What follows is a table of lattice parameter b, lattice parameter a and maximum atomic spin moment for 10 crystals of space group Pmmm that contain platinum, computed with PBEsol in SIESTA. Keep in mind that some of these crystals exist only on paper, and calculations of this kind cannot tell whether each one can be made.

```
crystal   b (Å)  a (Å)  max. spin moment of an atom (μB)
FeCoPdPt   3.76   3.69                              3.06
CoPdPtRu   3.75   3.75                              1.62
MnNiPdPt   3.79   3.66                              3.48
Ni3Pt      3.51   2.60                              0.69
AlCoNiPt   3.66   3.63                              1.28
CoCu2Pt    3.55   2.65                              1.71
MnCoNiPt   3.62   3.59                              2.95
CoNiCuPt   3.66   3.56                              1.81
CoNiPdPt   3.76   3.59                              1.87
FeNiPdPt   3.78   3.63                              3.13
```

For Ni3Pt the maximum atomic spin moment is 0.69 μB, the smallest in the set, whereas MnNiPdPt reaches 3.48 μB, the largest. There is a tendency for maximum atomic spin moment and lattice parameter b to rise together: where the maximum atomic spin moment is larger, the lattice parameter b is usually larger too. Compare MnCoNiPt with CoPdPtRu: MnCoNiPt has the larger maximum atomic spin moment, 2.95 μB against 1.62 μB, while its lattice parameter b of 3.62 Å is smaller than the 3.75 Å of CoPdPtRu. Splitting the table, the 5 crystals that contain palladium average 2.63 μB in maximum atomic spin moment, and the others 1.69 μB.